For 11 crystals that contain tellurium, the table gives the mean nearest-neighbour distance, elastic constant C12 and Young's modulus that LAMMPS yields at the Stillinger-Weber level.

| crystal | mean nearest-neighbour distance (Å) | C12 (GPa) | Young's modulus (GPa) |
|---|---|---|---|
| Zn4Te3Se (P3m1) | 2.5676 | 50 | 68.3 |
| Zn5TeS4 (I-4m2) | 2.3929 | 62 | 72.6 |
| ZnCd3Te2Se2 (P3m1) | 2.6345 | 34 | 62.5 |
| Hg5Te4Se (I-4) | 2.7205 | 34 | 40.7 |
| ZnCd2Te3 (P3m1) | 2.7157 | 35 | 52.8 |
| ZnCd7Te4S4 (R3m) | 2.5817 | 35 | 65.2 |
| Zn2Hg2TeSe2S (P3m1) | 2.5098 | 53 | 65.1 |
| Hg3TeS2 (I-4m2) | 2.5862 | 41 | 48.4 |
| Cd6TeSe3S2 (P31m) | 2.5881 | 34 | 79.7 |
| HgCdTe2 (P6_3mc) | 2.7996 | 32 | 45.2 |
| Zn5HgTeSe5 (P3m1) | 2.4830 | 57 | 75.8 |

Of all entries, HgCdTe2 has the largest mean nearest-neighbour distance, at 2.7996 Å, and Zn5TeS4 has the smallest, at 2.3929 Å. Crystals with a larger mean nearest-neighbour distance mostly have a lower elastic constant C12. One exception involves ZnCd2Te3 and Cd6TeSe3S2. The mean nearest-neighbour distance of ZnCd2Te3 is larger (2.7157 Å against 2.5881 Å), but its elastic constant C12 is higher (35 GPa against 34 GPa).

The calculations do not tell whether each of these crystals can actually be made. Some of them exist only on paper.